Calculated values of the volume per atom, maximum zone-centre phonon frequency without LO shift and minimum optical phonon frequency for 12 crystals that contain zirconium are summarized below. The calculations used PET-MAD-S 1.6 as implemented in UPET 0.3.1.

| crystal | volume per atom (Å³) | max. phonon at Γ, no LO shift (cm⁻¹) | min. optical phonon at Γ (cm⁻¹) |
|---|---|---|---|
| ZrHfCu (I4mm) | 18.88 | 186 | 137.5 |
| ZrGa (WC type) | 19.68 | 248 | 120.5 |
| Zr2Hf2SeS7 (Cm) | 23.87 | 322 | 55.6 |
| Zr2VN3 (P-6m2) | 11.11 | 628 | 123.2 |
| Zr2P2S (P-3m1) | 19.69 | 326 | 11.2 |
| MgZr (WC type) | 22.46 | 237 | 102.9 |
| SrZrN2 (R-3m) | 14.54 | 601 | 101.6 |
| ZrTa7Si8 (Pmmm) | 16.00 | 428 | −140.4 |
| ZrHfAs2P2 (Pm) | 17.85 | 374 | 83.3 |
| ZrNb3N4 (I4/mmm) | 11.14 | 513 | −234.9 |
| ZrPb3F10 (Pmmm) | 14.00 | 512 | −114.1 |
| ZrMoO5 (Pm) | 13.61 | 890 | −288.8 |

- As a rule, though not without exceptions, the crystals with the larger volumes per atom show the lower maximum zone-centre phonon frequencies without LO shift.
- Zr2Hf2SeS7 runs against this trend. Its volume per atom is larger than that of ZrHfCu (23.87 Å³ against 18.88 Å³), yet its maximum zone-centre phonon frequency without LO shift is higher (322 cm⁻¹ against 186 cm⁻¹).
- Among these crystals, ZrMoO5 has the highest maximum zone-centre phonon frequency without LO shift, 890 cm⁻¹, and ZrHfCu the lowest, 186 cm⁻¹.
- The 3 crystals that contain hafnium have a mean maximum zone-centre phonon frequency without LO shift of 294 cm⁻¹, the others one of 487 cm⁻¹.

The phonon frequencies listed here follow the usual convention, in which imaginary values are reported as negative numbers. A structure with such a frequency is not stable in this form.